For 13 crystals of space group I4/mmm, the elastic constant C33 and Debye temperature were calculated with SevenNet-l3i5 in SevenNet and collected in the table below.

\begin{tabular}{lrr}
\hline
crystal & C33 (GPa) & elastic Debye temperature (K) \\
\hline
TiTa2Mo2C5 & 525.1 & 524 \\
Zr2HfN3 & 445.4 & 527 \\
Ni3Os & 433.1 & 414 \\
YSc2AlN4 & 413.0 & 740 \\
Co2NiCu & 333.1 & 457 \\
Cr2Ga & 327.8 & 326 \\
Ni4Ru5 & 326.8 & 378 \\
LaPt2Si2 & 197.7 & 235 \\
ZrH2 & 146.6 & 288 \\
Al6Co & 114.4 & 384 \\
Ba2Sr2P2O & 87.3 & 247 \\
BaTiSb2 & 57.7 & 179 \\
Li5Br4Cl & 42.9 & 270 \\
\hline
\end{tabular}

- The elastic constant C33 ranged from 42.9 GPa for Li5Br4Cl to 525.1 GPa for TiTa2Mo2C5.
- In most pairs of crystals, the one with the higher elastic constant C33 also had the higher Debye temperature.
- TiTa2Mo2C5 and YSc2AlN4 did not fit this. The elastic constant C33 of TiTa2Mo2C5 was higher (525.1 GPa against 413.0 GPa), but its Debye temperature, 524 K, was lower than the 740 K of YSc2AlN4.
- Another exception was found for Cr2Ga, which had a higher elastic constant C33 than Al6Co (327.8 GPa and 114.4 GPa) but a Debye temperature that was lower (326 K and 384 K).

These calculations did not show whether all of these crystals can be made, and some of them exist only on paper.